## Calculated band gap and maximum zone-centre phonon frequency without LO shift for crystals of four elements

Band gap and maximum zone-centre phonon frequency without LO shift of 13 crystals of four elements, from PBEsol calculations in GPAW. The mean atomic mass is not a calculated result. It follows from the formula.

| crystal | structure | band gap (eV) | max. phonon at Γ, no LO shift (cm⁻¹) | mean atomic mass (u) |
|---|---|---|---|---|
| MgHg2Te2S | Imm2 | 0.0 | 324.35 | 119 |
| CsRbPtCl6 | F-43m | 1.9 | 336.42 | 70 |
| MgZn3SeS3 | P3m1 | 1.8 | 363.51 | 49 |
| AlIn3SbAs3 | P3m1 | 0.0 | 299.86 | 90 |
| BaInAuAs2 | P3m1 | 0.0 | 200.82 | 120 |
| CaMgSi2O6 | R-3 | 5.2 | 792.06 | 22 |
| ZnCdAsI | R3m | 0.0 | 256.41 | 95 |
| NiCuAgSn | F-43m | 0.0 | 189.30 | 87 |
| SrCaAsI | Pmm2 | 0.6 | 241.18 | 82 |
| HfNb2MoC4 | C2/m | 0.0 | 685.01 | 64 |
| K2NbSbO6 | Fm-3m | 2.4 | 842.96 | 39 |
| Zn3SnSe2S2 | Cmm2 | 0.3 | 332.72 | 67 |
| ZrGe2SnO6 | Fm-3m | 1.6 | 862.98 | 45 |

Mean atomic mass tends to fall as maximum zone-centre phonon frequency without LO shift rises in this table. For MgHg2Te2S the maximum zone-centre phonon frequency without LO shift is higher than for NiCuAgSn (324.35 cm⁻¹, 189.30 cm⁻¹), but the mean atomic mass is higher (119 u, 87 u). The 3 crystals that contain oxygen have a mean maximum zone-centre phonon frequency without LO shift of 832.67 cm⁻¹, the others 322.96 cm⁻¹.

Measured band gaps are usually larger than those calculated with PBEsol.